Here are work function, surface energy and density of states near the Fermi level for 6 films that contain ruthenium. All values come from PBEsol calculations run in VASP.

| crystal | crystal structure | film | work function (eV) | surface energy (J/m²) | DOS within 0.2 eV of the Fermi level (states/eV per atom) |
|---|---|---|---|---|---|
| TiNbAl2Ru4(10-10) | R-3m | 5.0 Å | 4.273 | 3.01 | 0.773 |
| RuB2(100) | Pmmn | 8.6 Å | 5.113 | 2.89 | 0.289 |
| Al6Co2NiRu3(10-10) | P-3m1 | 7.1 Å | 4.600 | 2.88 | 0.812 |
| V3Co2RuSi3(100) | Imm2 | 5.8 Å | 4.510 | 2.14 | 1.001 |
| MgZrInRu(110) | P4mm | 6.9 Å | 4.244 | 1.50 | 0.788 |
| Al4RuMo(010) | Cmmm | 8.5 Å | 3.843 | 1.12 | 0.276 |

- Work function and surface energy tend to go up together here: where the work function is larger, the surface energy is mostly higher as well.
- Not every pair follows it. For Al6Co2NiRu3(10-10) the work function is 4.600 eV and for TiNbAl2Ru4(10-10) it is 4.273 eV, but the surface energy of Al6Co2NiRu3(10-10) (2.88 J/m²) is lower than that of TiNbAl2Ru4(10-10) (3.01 J/m²).
- The surface energy of TiNbAl2Ru4(10-10) is highest in the table at 3.01 J/m², while that of Al4RuMo(010) is lowest at 1.12 J/m².
- A close match in work function doesn't mean a close surface energy. Compare TiNbAl2Ru4(10-10) (4.273 eV, 3.01 J/m²) with MgZrInRu(110) (4.244 eV, 1.50 J/m²).